# Worked example: density and volume per atom of crystals that contain potassium

For this exercise we calculated the density and volume per atom of 11 crystals that contain potassium with PET-OMat-S, using UPET, and collected the results in the table. Unlike the other values, the mean atomic mass needs no calculation beyond the formula.

```
crystal,mean atomic mass (u),density (g/cm³),volume per atom (Å³)
KInTe2 (I4/mcm),102,4.66,36.4
K2Hg3Ge2S8 (C2),72,4.28,28.0
K2PtBr4 (P4/mmm),85,3.88,36.2
Rb2KInF6 (Fm-3m),44,3.63,20.1
K2InAuCl6 (Fm-3m),60,3.46,28.9
KAg (P4/mmm),73,3.44,35.5
K4Cd2CS2 (P4/mmm),51,2.99,28.2
K5SnAs3 (P2_1/c),60,2.94,33.8
K4ZnAs2 (C222_1),53,2.54,34.8
K2CO3 (C2/c),23,2.31,16.6
KC2 (I4/mmm),21,1.46,23.9
```

Compare the mean atomic mass with the volume per atom: where one is higher, the other is usually larger too. K2Hg3Ge2S8 and K4ZnAs2 go against this. The mean atomic mass is higher for K2Hg3Ge2S8 (72 u) than for K4ZnAs2 (53 u), whereas the volume per atom of K2Hg3Ge2S8, 28.0 Å³, is smaller than that of K4ZnAs2, 34.8 Å³. Among the crystals that contain carbon, 3 in number, the volume per atom averages 22.9 Å³. The other crystals average 31.7 Å³.